### Density and density of states near the Fermi level of crystals that contain ruthenium

Each row holds one of 19 crystals that contain ruthenium, together with its density and density of states near the Fermi level. The values come from r2SCAN calculations run in VASP.

```
crystal,structure,density (g/cm³),DOS within 0.2 eV of the Fermi level (states/eV per atom)
KLaRu2O6,P4/mmm,6.46,0.201
Ni3RuSiGe3,Pm,8.14,0.257
KLaRu2O6,I-42m,6.51,0.271
Ru3SnC,Pm-3m,10.67,0.280
Ta4RuN5,P-6m2,13.76,0.394
Sc3Ir2RuP3,Amm2,8.73,0.457
NaScRu2O6,I-42m,5.51,0.536
TaAlRhRu,P4mm,11.75,0.545
Pd2Ir3RuSi3,Amm2,12.70,0.668
RuGe2,I4/mmm,9.04,0.691
RuMoN2,R-3m,9.45,0.725
Cu3Ru,Fm-3m,9.81,0.742
AlRu3W2,P4/mmm,13.51,0.768
Ru4BiP,P4mm,11.17,0.833
Al4RuMo,Cmmm,5.84,0.865
ZrRu3N4,Cmmm,9.09,0.868
RuMo,R-3m,11.17,0.971
TiNbRu2,Heusler,9.41,0.972
Ni3Ru,Cu3Au type,10.20,1.691
```

As far as this table goes, density does not follow density of states near the Fermi level in any clear way.